**Results for sheets that contain sulfur: ionisation energy and band gap**

The table below lists the ionisation energy and band gap of 7 sheets that contain sulfur. I calculated all values with HSE06@PBE in GPAW 26.7.0. I took the crystal structures from earlier relaxations with r2SCAN+rVV10.

```
crystal	form	ionisation energy (eV)	band gap (eV)
W2Te3S	single layer	4.836	1.498
GeSnSeS	single layer	5.000	1.393
WS2	2 layers	5.543	1.999
Ge2Sb2S5	2 layers	5.543	0.811
GeSnS3	2 layers	5.910	2.382
MgSnP2S6	single layer	6.075	2.596
SnPS3	single layer	6.177	2.343
```

Crystals with a higher ionisation energy mostly have a larger band gap as well. Not every pair follows this. For Ge2Sb2S5 the ionisation energy is 5.543 eV and for W2Te3S it is 4.836 eV, so Ge2Sb2S5 has the higher ionisation energy, yet the band gap of Ge2Sb2S5, 0.811 eV, is smaller than that of W2Te3S, 1.498 eV.